### Table of maximum gap near the Fermi level, maximum shift of a host atom and defect formation energy for point defects in crystals that contain tin

This table collects calculated maximum gap near the Fermi level, maximum shift of a host atom and defect formation energy for 15 point defects in crystals that contain tin, obtained with rev-vdW-DF2 in VASP 6.6.1.

| crystal | crystal structure | defect | max. gap near the Fermi level (eV) | max. shift of a host atom (Å) | defect formation energy (eV) |
|---|---|---|---|---|---|
| ZrSnSeS3 | P3m1 | S-on-Sn antisite, cell of 24 atoms | 0.311 | 0.296 | 2.707 |
| Ge3SnS4 | Pm | S vacancy (site 2 of 4), cell of 31 atoms | 0.350 | 0.433 | 2.487 |
| Ge3SnTe2Se2 | R3m | Se vacancy (next to 3 Ge and 3 Sn), cell of 31 atoms | 0.305 | 0.226 | 2.380 |
| BaSnF4 | P4/nmm | Sn vacancy, cell of 23 atoms | 3.458 | 2.080 | 2.379 |
| SnBiSbSe4 | R3m | Bi vacancy, cell of 27 atoms | 0.343 | 0.209 | 2.305 |
| SnSeS | P6_3mc | S-on-Sn antisite, cell of 24 atoms | 0.496 | 0.115 | 2.283 |
| MgSn3O4 | I4mm | Sn-on-Mg antisite, cell of 32 atoms | 1.176 | 0.056 | 1.927 |
| Sn4SeS7 | Cm | S vacancy (site 3 of 7), cell of 23 atoms | 0.444 | 0.675 | 1.628 |
| MgSnTeS | R3m | Te vacancy, cell of 27 atoms | 0.291 | 0.386 | 1.526 |
| GeSnO2 | P4/nmm | Ge vacancy, cell of 31 atoms | 0.891 | 0.242 | 1.335 |
| ZrHfSn2Se4S4 | P3m1 | Se vacancy (site 3 of 4), cell of 35 atoms | 0.212 | 0.590 | 1.060 |
| SnBiSbTe4 | R3m | Sb-on-Te antisite (next to 3 Sb and 3 Sn), cell of 28 atoms | 0.259 | 0.096 | 0.799 |
| GeSnSeS | Pm | Se-on-S antisite (next to 3 Sn), cell of 32 atoms | 0.545 | 0.090 | 0.282 |
| PtSnS4 | P3m1 | Sn-on-Pt antisite, cell of 24 atoms | 0.695 | 0.183 | -0.356 |
| SnPbO2 | P4mm | Sn-on-Pb antisite, cell of 32 atoms | 0.685 | 0.052 | -0.392 |

The data give no sign of a clear connection between maximum shift of a host atom and maximum gap near the Fermi level. Defect energies are for neutral defects, with atoms exchanged with the pure elements.